The band gaps given here for 17 crystals of three elements were obtained by calculation, using HSE06@PBE as implemented in GPAW 26.7.0. The crystal structures had been relaxed with PBEsol before these calculations were made. The mean atomic mass needs no calculation. It is given by the formula of each crystal.

| crystal | mean atomic mass (u) | band gap (eV) |
|---|---|---|
| MgAl2O4 (spinel) | 20.32 | 7.06 |
| ZrSi4C5 (I-4) | 26.36 | 2.57 |
| NbAlO4 (P-4m2) | 30.65 | 4.32 |
| AlGa5N6 (R3) | 38.30 | 3.60 |
| Na2SnO2 (P2_12_12_1) | 39.34 | 3.21 |
| Ca3AsN (Pnma) | 41.83 | 1.93 |
| LiInCl4 (R-3m) | 43.93 | 3.29 |
| K2SnCl6 (P2_1/c) | 45.51 | 4.25 |
| HfGe5N8 (Pm) | 46.69 | 2.87 |
| La2Sn2O7 (Fd-3m) | 57.02 | 4.41 |
| ZrCdN2 (R-3m) | 57.91 | 2.93 |
| TaO2F (P4_2/mmc) | 57.99 | 3.93 |
| ZrHf3O8 (Pmmm) | 62.89 | 5.65 |
| Ba4Cl5F3 (Pm) | 65.30 | 6.58 |
| CaCd2P2 (P-3m1) | 65.37 | 1.69 |
| CsLaS2 (R-3m) | 83.98 | 3.31 |
| Cs2SnBr6 (Fm-3m) | 95.99 | 2.36 |

The band gap does not follow the mean atomic mass in any clear way here.